Calculated volume per atom, band gap, effective hole mass and density for crystals that contain oxygen

We calculated volume per atom, band gap, effective hole mass and density for 8 crystals that contain oxygen. The method was PBE, and the program was CP2K 2026.2.

```
crystal    structure  volume per atom (Å³)  band gap (eV)  hole mass (mₑ)  density (g/cm³)
BaPbO2        P4/mmm                 20.51           0.67             0.2             7.62
Lu2ScAlO6     P4/mmm                 11.42           2.66             0.8             7.53
Ca2TaBiO6     P2_1/c                 14.43           0.69             0.9             6.51
Zn2In2O5    P6_3/mmc                 13.61           0.66             2.5             5.97
Sr2TiPbO6       P4mm                 15.31           0.50             1.6             5.71
BaZrFe2O6         R3                 12.79           1.08             2.3             5.67
Zr2SiGeO8        I-4                 10.50           3.88             1.6             5.42
GeO2            Pccn                 16.72           2.91             3.0             3.46
```

Of all entries, GeO2 has the largest effective hole mass (3.0 mₑ). BaPbO2 has the smallest (0.2 mₑ). The density and the effective hole mass tend to move in opposite directions. The tendency does not hold for Zn2In2O5 and Zr2SiGeO8. Zn2In2O5 has a higher density (5.97 g/cm³ vs. 5.42 g/cm³). Its effective hole mass is nonetheless larger (2.5 mₑ vs. 1.6 mₑ).